## Volume per atom, density, formation energy and band gap of crystals that contain oxygen

Below are volume per atom, density, formation energy and band gap of 14 crystals that contain oxygen. All values come from LDA calculations in SIESTA.

<table>
<tr><th>crystal</th><th>volume per atom (Å³)</th><th>density (g/cm³)</th><th>formation energy (eV/atom)</th><th>band gap (eV)</th></tr>
<tr><td>Ag8S3O (F-43m)</td><td>22.6</td><td>5.962</td><td>0.10</td><td>1.26</td></tr>
<tr><td>NbWO5 (I4mm)</td><td>18.0</td><td>4.697</td><td>-2.54</td><td>0.00</td></tr>
<tr><td>InAuO (P4/mmm)</td><td>16.7</td><td>10.864</td><td>-0.14</td><td>0.00</td></tr>
<tr><td>CaSeO4 (P6_222)</td><td>15.8</td><td>3.208</td><td>-1.76</td><td>2.94</td></tr>
<tr><td>BaSbO3 (C2/m)</td><td>15.0</td><td>6.814</td><td>-2.45</td><td>0.40</td></tr>
<tr><td>PbZrO3 (P4mm)</td><td>14.1</td><td>8.143</td><td>-2.87</td><td>2.14</td></tr>
<tr><td>SiPbCO (P3m1)</td><td>14.1</td><td>7.749</td><td>-0.50</td><td>0.00</td></tr>
<tr><td>Ca3Cu2Cl2O4 (I4/mmm)</td><td>13.5</td><td>4.287</td><td>-2.40</td><td>0.00</td></tr>
<tr><td>CrW3O12 (I4mm)</td><td>13.2</td><td>6.263</td><td>-2.29</td><td>0.00</td></tr>
<tr><td>ZrHfO4 (Cmmm)</td><td>12.3</td><td>7.527</td><td>-3.91</td><td>3.53</td></tr>
<tr><td>MgHfO3 (R-3)</td><td>11.1</td><td>7.499</td><td>-3.60</td><td>5.04</td></tr>
<tr><td>Sr2SiGeO6 (Fm-3m)</td><td>10.2</td><td>6.051</td><td>-2.96</td><td>1.25</td></tr>
<tr><td>ZnAl3GaCdO8 (R3m)</td><td>10.0</td><td>5.413</td><td>-2.73</td><td>3.04</td></tr>
<tr><td>TiAlO3 (R3c)</td><td>9.2</td><td>4.427</td><td>-3.40</td><td>0.00</td></tr>
</table>

In most cases, the volume per atom increases as the formation energy does. Against this tendency, SiPbCO has a higher formation energy than NbWO5 (-0.50 eV/atom against -2.54 eV/atom) and still a smaller volume per atom (14.1 Å³ against 18.0 Å³).